### Crystals that contain antimony: minimum optical phonon frequency, maximum zone-centre phonon frequency without LO shift and volume per atom

Here we list 13 crystals that contain antimony together with their minimum optical phonon frequency, maximum zone-centre phonon frequency without LO shift and volume per atom. The values are results of PET-OMat-S calculations that we run in UPET 0.3.1. The column for mean atomic mass comes from the formula alone.

| crystal | structure | min. optical phonon at Γ (cm⁻¹) | mean atomic mass (u) | max. phonon at Γ, no LO shift (cm⁻¹) | volume per atom (Å³) |
|---|---|---|---|---|---|
| AlBSbAs | R3m | 78 | 58.6 | 583 | 21.2 |
| InAlSb2 | R3m | 36 | 96.3 | 295 | 33.3 |
| AlGaSbN | R3m | 36 | 58.1 | 530 | 18.4 |
| In6Sb5As | P-4m2 | 29 | 114.4 | 186 | 35.3 |
| Sr6SbPN2 | P4/mmm | 27 | 70.6 | 423 | 27.4 |
| Mg2SbBr | P-6m2 | 25 | 62.6 | 232 | 30.7 |
| CuSbTe2 | R3m | 21 | 110.1 | 180 | 32.3 |
| Au3Sn2Sb2 | Cm | 10 | 153.1 | 131 | 24.5 |
| Ga3SbTe5Se | Cm | -33 | 104.8 | 207 | 31.6 |
| Mn2NiAuSb2 | P-62m | -43 | 101.5 | 231 | 18.7 |
| Ni6SbS2 | I4mm | -72 | 59.8 | 422 | 13.4 |
| Ba6SbPN2 | P4/mmm | -131 | 100.5 | 352 | 33.4 |
| B8Sb3As4N | P3m1 | -307 | 47.8 | 874 | 14.8 |

AlBSbAs shows the highest minimum optical phonon frequency in the table, at 78 cm⁻¹, while B8Sb3As4N has the lowest, at -307 cm⁻¹. Sorting by volume per atom does not bring the minimum optical phonon frequency values into any clear order. For the 4 crystals that contain nitrogen, the mean minimum optical phonon frequency is -94 cm⁻¹. For all others it is 6 cm⁻¹. Imaginary phonon frequencies appear as negative values below. A structure with such a value is not stable in the form we computed.